Substitution energy and distance to the site's neighbours for a set of point defects in crystals that contain selenium

For 8 point defects in crystals that contain selenium, we calculated the substitution energy and distance to the site's neighbours with rev-vdW-DF2 as implemented in VASP.

```json
[
  {"crystal": "WSeS", "crystal structure": "P-6m2", "defect": "Mo-doped, cell of 24 atoms", "substitution energy (eV)": -0.2, "mean distance to neighbours (Å)": 2.432},
  {"crystal": "WSnSe4", "crystal structure": "P-6m2", "defect": "Ta-doped, cell of 24 atoms", "substitution energy (eV)": -1.2, "mean distance to neighbours (Å)": 2.629},
  {"crystal": "Pt4Se7S", "crystal structure": "Pm", "defect": "In-doped, cell of 24 atoms", "substitution energy (eV)": 0.0, "mean distance to neighbours (Å)": 2.706},
  {"crystal": "GeSb2Te2Se2", "crystal structure": "R3m", "defect": "Mn-doped, cell of 28 atoms", "substitution energy (eV)": 0.0, "mean distance to neighbours (Å)": 2.722},
  {"crystal": "TaSnSe2S2", "crystal structure": "Pm", "defect": "Cl-doped, cell of 24 atoms", "substitution energy (eV)": -1.3, "mean distance to neighbours (Å)": 2.780},
  {"crystal": "W2Te2SeS", "crystal structure": "P3m1", "defect": "Sb-doped, cell of 24 atoms", "substitution energy (eV)": 0.9, "mean distance to neighbours (Å)": 2.788},
  {"crystal": "Mo4Te7Se", "crystal structure": "P3m1", "defect": "I-doped, cell of 36 atoms", "substitution energy (eV)": 0.6, "mean distance to neighbours (Å)": 2.789},
  {"crystal": "HfTiTe2Se2", "crystal structure": "Pm", "defect": "Sb-doped, cell of 24 atoms", "substitution energy (eV)": 1.1, "mean distance to neighbours (Å)": 2.887}
]
```

Of all crystals listed, Sb-doped HfTiTe2Se2 has the largest distance to the site's neighbours (2.887 Å), while Mo-doped WSeS has the smallest distance to the site's neighbours (2.432 Å). There is a tendency for the distance to the site's neighbours to be larger where the substitution energy is higher. A departure from this pattern appears for Mo-doped WSeS and Cl-doped TaSnSe2S2. The substitution energy is higher for Mo-doped WSeS (−0.2 eV) than for Cl-doped TaSnSe2S2 (−1.3 eV), yet the distance to the site's neighbours is smaller for Mo-doped WSeS (2.432 Å) than for Cl-doped TaSnSe2S2 (2.780 Å).

All defects are neutral. Their energies refer to atoms exchanged with the pure elements.